We calculated bulk modulus and elastic constant C13 for 8 crystals that contain calcium with WC, using SIESTA. The table gives the results.

| crystal | structure | bulk modulus (GPa) | C13 (GPa) |
|---|---|---|---|
| BaCa2PbSe | P4/mmm | 33 | 5.94 |
| BaCa2PbS | P4/mmm | 37 | 7.51 |
| SrCaPBr | P4/mmm | 43 | 10.64 |
| CaMg2Bi2 | P-3m1 | 39 | 21.81 |
| CaMg2Sb2 | P-3m1 | 42 | 22.65 |
| CaMg2As2 | P-3m1 | 54 | 27.85 |
| CaFeO2 | P4/mmm | 123 | 51.05 |
| CaMg2N2 | P-3m1 | 100 | 51.36 |

Where the bulk modulus is higher, the elastic constant C13 is mostly higher as well. One exception is SrCaPBr compared with CaMg2Bi2: its bulk modulus is higher (43 GPa against 39 GPa), but its elastic constant C13 is lower (10.64 GPa against 21.81 GPa). The bulk modulus decreases at every step down the group: CaMg2As2 54 GPa, CaMg2Sb2 42 GPa, CaMg2Bi2 39 GPa.